Calculated change in volume per atom, distance to the site's neighbours and density of states near the Fermi level of point defects in crystals that contain molybdenum

We used the unnamed code with HSEsol to calculate the change in volume per atom, distance to the site's neighbours and density of states near the Fermi level of 6 point defects in crystals that contain molybdenum. The table shows the values.

```
crystal     crystal structure                      defect  change in volume (%)  mean distance to neighbours (Å)  DOS within 0.4 eV of the Fermi level (states/eV per atom)
Ga2Mo2C              P6_3/mmc                     6.25% V                -0.756                             2.00                                                      0.324
Nb2AlMo2C3           P6_3/mmc                       25% W                 0.069                             2.07                                                      0.353
MoN                   WC type  Ti-doped, cell of 36 atoms                -0.333                             2.12                                                      0.411
V5Mo                    P-3m1  Hf-doped, cell of 36 atoms                 2.070                             2.71                                                      0.892
Ir3Mo                P6_3/mmc                    16.7% Nb                 0.512                             2.72                                                      0.433
Al2WMo5                 P-4m2  Ti-doped, cell of 32 atoms                 0.000                             2.85                                                      0.314
```

At 0.892 states/eV per atom, the density of states near the Fermi level of Hf-doped V5Mo is the highest in the set. The density of states near the Fermi level of Ti-doped Al2WMo5 is the lowest, at 0.314 states/eV per atom. Where the density of states near the Fermi level is higher, the change in volume per atom is usually larger too. Ga2Mo2C with 6.25% V and Ti-doped Al2WMo5 go against this tendency. The density of states near the Fermi level of Ga2Mo2C with 6.25% V is higher (0.324 states/eV per atom against 0.314 states/eV per atom), yet its change in volume per atom is smaller (-0.756 % against 0.000 %).